We calculate the density, volume per atom and net spin moment per atom of 6 crystals of three elements with PW91, using VASP, and collect the results in the table below. You do not need a calculation for the mean atomic mass, since the formula already gives it.

| crystal | structure | density (g/cm³) | mean atomic mass (u) | volume per atom (Å³) | net moment per atom (μB) |
|---|---|---|---|---|---|
| Mn3InC | Pm-3m | 8.10 | 58.3 | 11.960 | 0.9 |
| Mn3GaC | Pm-3m | 7.42 | 49.3 | 11.042 | 0.8 |
| MnWF6 | R-3 | 4.46 | 44.1 | 16.404 | 0.4 |
| CsMn2P2 | I4/mmm | 4.70 | 60.9 | 21.529 | 0.7 |
| Li2VF6 | P-31m | 3.17 | 19.9 | 10.413 | 0.1 |
| CaRuO3 | cubic perovskite | 5.25 | 37.8 | 11.973 | 0.3 |

- Sort the table by net spin moment per atom, and the density mostly increases along with it.
- MnWF6 and CaRuO3 go against the tendency. The net spin moment per atom of MnWF6 is larger (0.4 μB, compared with 0.3 μB), and still its density is lower: 4.46 g/cm³ compared with 5.25 g/cm³.
- The density is highest for Mn3InC, at 8.10 g/cm³, and lowest for Li2VF6, at 3.17 g/cm³.

Compared with measurements, PW91 typically gives slightly larger volumes and therefore slightly lower densities.